# A table of band gaps for crystals that contain molybdenum

The band gaps of 13 crystals that contain molybdenum were calculated with LDA in VASP, and the results are collected in the following table. The calculations were done on structures relaxed beforehand with a separate method, rev-vdW-DF2. Only the mean atomic mass does not stem from the calculations, since the formula already determines it.

```
crystal,mean atomic mass (u),band gap (eV)
Mo4SeS (P-3m1),82.5,0.00
TiMoTeSe3 (P2_1/m),84.7,0.00
ZrMoTe4 (P-6m2),116.3,0.00
VMo3Te6S2 (Pmm2),97.4,0.00
Mo2Te3Se (P-6m2),108.9,0.33
MoTe2 (P6_3/mmc),117.0,0.71
W3MoTe8 (P-6m2),139.0,0.74
WMo3Te8 (Pmm2),124.4,0.74
WMoTe4 (C2/m),131.7,0.78
WMoTe4 (Cm),131.7,0.78
MoSe2 (P6_3/mmc),84.6,0.80
W3MoS8 (P-6m2),75.3,0.87
MoSiH4N2 (Amm2),19.5,1.26
```

The crystals ZrMoTe4 and MoTe2 have nearly the same mean atomic mass, 116.3 u and 117.0 u, yet their band gap differs clearly: 0.00 eV against 0.71 eV. In this set of crystals, knowing the mean atomic mass tells us little about the band gap. For the 5 crystals that contain tungsten, the band gap averages 0.78 eV, whereas the remaining crystals have a mean of 0.39 eV.

The band gaps here were calculated with LDA, which usually gives values smaller than measured ones. We should add that calculations like these do not establish that all of the crystals can be made. Some of them exist only on paper.